Computed maximum gap near the Fermi level and substitution energy for arsenic-doped crystals

This memo covers 10 arsenic-doped crystals. Their maximum gap near the Fermi level and substitution energy come from rev-vdW-DF2 calculations run in Quantum ESPRESSO and are given in the table that follows.

```
crystal,crystal structure,defect,max. gap near the Fermi level (eV),substitution energy (eV)
W2Te2SeS,P3m1,"As-doped, cell of 24 atoms",0.4,0.367
SnSb2Te2Se2,R3m,"As-doped, cell of 28 atoms",0.3,0.405
WMoTeSe3,P3m1,"As-doped, cell of 24 atoms",0.7,0.418
Mo2Se3S,P3m1,"As-doped, cell of 24 atoms",0.6,1.355
SbSeI,P2_1/c,"As-doped, cell of 36 atoms",1.1,1.406
W2Se3S,P3m1,"As-doped, cell of 24 atoms",0.8,1.431
ZnSnS2,R-3m,"As-doped, cell of 32 atoms",0.6,1.431
WTeS,P-6m2,"As-doped, cell of 24 atoms",0.4,1.508
WSe2,P6_3/mmc,"As-doped, cell of 24 atoms",0.7,1.521
WMoTeS3,P3m1,"As-doped, cell of 24 atoms",0.3,1.547
```

Of the crystals listed, As-doped WMoTeS3 has the highest substitution energy (1.547 eV) and As-doped W2Te2SeS has the lowest substitution energy (0.367 eV). Comparing the maximum gap near the Fermi level column with the substitution energy column, we find no clear pattern between the two. The mean substitution energy is 0.849 eV among the 5 crystals that contain tellurium and 1.429 eV among those that do not.